# Crystals of space group I4/mmm that contain hydrogen: density, lattice parameter a, product of resistivity and mean free path and Drude plasma energy

This log entry collects the density, lattice parameter a, product of resistivity and mean free path and Drude plasma energy of 6 crystals of space group I4/mmm that contain hydrogen, calculated at the PBEsol level in the unnamed plane-wave code.

| crystal | density (g/cm³) | a (Å) | resistivity × mean free path (×10⁻¹⁶ Ω m²) | Drude plasma energy (eV) |
|---|---|---|---|---|
| Na2PdH2 | 3.67 | 3.52 | 51.339 | 2.5 |
| Li2PdH2 | 4.25 | 3.06 | 33.438 | 3.4 |
| ZrH2 | 5.78 | 3.52 | 19.390 | 3.7 |
| HfH2 | 11.79 | 3.47 | 18.669 | 4.0 |
| TiH2 | 3.97 | 3.18 | 15.058 | 3.2 |
| Cu2PdH2 | 9.08 | 2.83 | 11.280 | 5.5 |

Looking down the product of resistivity and mean free path column, the values run from 11.280 ×10⁻¹⁶ Ω m² for Cu2PdH2 to 51.339 ×10⁻¹⁶ Ω m² for Na2PdH2. On the whole, product of resistivity and mean free path and Drude plasma energy move in opposite directions. Where the product of resistivity and mean free path is larger, the Drude plasma energy is mostly lower.

Compared with TiH2, ZrH2 has a larger product of resistivity and mean free path, 19.390 ×10⁻¹⁶ Ω m² against 15.058 ×10⁻¹⁶ Ω m², and nevertheless a higher Drude plasma energy, 3.7 eV against 3.2 eV. The series TiH2 15.058 ×10⁻¹⁶ Ω m², ZrH2 19.390 ×10⁻¹⁶ Ω m², HfH2 18.669 ×10⁻¹⁶ Ω m² changes one element down a group, but the product of resistivity and mean free path does not move in one direction throughout.